Computed defect formation energy, maximum shift of a host atom and outward shift of the neighbours for point defects in crystals that contain germanium

Below are the defect formation energy, maximum shift of a host atom and outward shift of the neighbours of 13 point defects in crystals that contain germanium. All values come from calculations with PET-OMAD-S in UPET 0.3.1.

```
crystal     crystal structure                                                             defect  defect formation energy (eV)  max. shift of a host atom (Å)  mean outward shift of neighbours (Å)
Si5Ge2C                   I-4                                 Ge-on-C antisite, cell of 32 atoms                          0.51                           0.36                                  0.36
Pt2SiGe                  Pmma                                       Si vacancy, cell of 31 atoms                          1.51                           0.15                                  0.11
Pt8Si5Ge3                  Cm  Ge-on-Si antisite (next to 1 Ge, 6 Pt and 1 Si), cell of 32 atoms                          0.39                           0.09                                  0.05
Si4Ge2SnC3                R3m                  Ge-on-Si antisite (site 2 of 4), cell of 30 atoms                          0.21                           0.07                                  0.05
GeS                       R3m                                       Ge vacancy, cell of 31 atoms                         -0.35                           0.11                                  0.04
GeSnSb2Te5                 Cm                         Sb vacancy (site 1 of 2), cell of 35 atoms                          0.73                           0.56                                  0.02
LiPd2Ge               Heusler                                Li-on-Pd antisite, cell of 32 atoms                          0.26                           0.04                                  0.00
Na2Al2SiGe               P4mm                                       Al vacancy, cell of 23 atoms                          1.53                           0.10                                 -0.01
SiGe2Sn                    Cm                  Si-on-Ge antisite (site 4 of 4), cell of 32 atoms                          0.09                           0.04                                 -0.04
Si2GeSn                  Pmm2                  Ge-on-Sn antisite (site 2 of 2), cell of 24 atoms                         -0.21                           0.15                                 -0.14
Si3Ge5Sn2                 R3m                 Si-on-Sn antisite (next to 4 Ge), cell of 30 atoms                         -0.24                           0.18                                 -0.18
GePb3C2                  P3m1                                       Ge vacancy, cell of 23 atoms                         -1.44                           0.70                                 -0.36
Si3Ge2SnC2               P3m1                         Ge vacancy (site 1 of 2), cell of 31 atoms                          1.63                           0.50                                 -0.37
```

Among these crystals, the Ge vacancy in Si3Ge2SnC2 has the highest defect formation energy, at 1.63 eV, while the Ge vacancy in GePb3C2 has the lowest, at -1.44 eV. No clear link between the defect formation energy and the outward shift of the neighbours appears among these crystals. The 9 crystals that contain silicon have a mean defect formation energy of 0.60 eV, the others one of -0.20 eV. Here every defect is neutral, and atoms are exchanged with the pure elements when the energies are computed.